Debye temperature, Poisson's ratio and Young's modulus of crystals of space group P-6

The Debye temperature, Poisson's ratio and Young's modulus in this table were calculated for 13 crystals of space group P-6 with SevenNet-0. The calculations were run in SevenNet.

```
crystal      elastic Debye temperature (K)  Poisson's ratio  Young's modulus (GPa)
Fe6SiGeB                               430            0.339                    164
Ca3Ag3AsP2                             257            0.339                     62
Zr3Co3SiGe2                            348            0.354                    135
Hf3Co3SiGe2                            284            0.367                    130
Ta2NbN3                                380            0.378                    214
Hf2Co12P7                              384            0.378                    161
TiTaVN3                                436            0.381                    188
Hf3TaW2N6                              304            0.384                    161
Hf3Ge3N8                               306            0.387                     96
ZrTaVN3                                383            0.388                    161
Co3W3Si2Ge                             312            0.394                    160
LuSc7Te                                200            0.398                     38
NaY3TeSeS3                             132            0.422                     14
```

As a rule, though with some exceptions, the crystals with the higher Young's moduli also have the higher Debye temperatures. Hf3TaW2N6 goes against this trend. Its Young's modulus is higher than that of Zr3Co3SiGe2, 161 GPa against 135 GPa. Yet its Debye temperature is lower, 304 K against 348 K. A further case of this kind is Ta2NbN3 compared with Fe6SiGeB. Although Ta2NbN3 has the higher Young's modulus of the two, at 214 GPa against 164 GPa, its Debye temperature is lower, at 380 K against 430 K. A similar Young's modulus does not mean a similar Debye temperature here: Fe6SiGeB and Hf3TaW2N6 have Young's moduli of 164 GPa and 161 GPa, but Debye temperatures of 430 K and 304 K. Of all entries, NaY3TeSeS3 has the lowest Debye temperature at 132 K, and TiTaVN3 the highest at 436 K. The 4 crystals that contain tantalum have a mean Debye temperature of 376 K, and the others one of 295 K.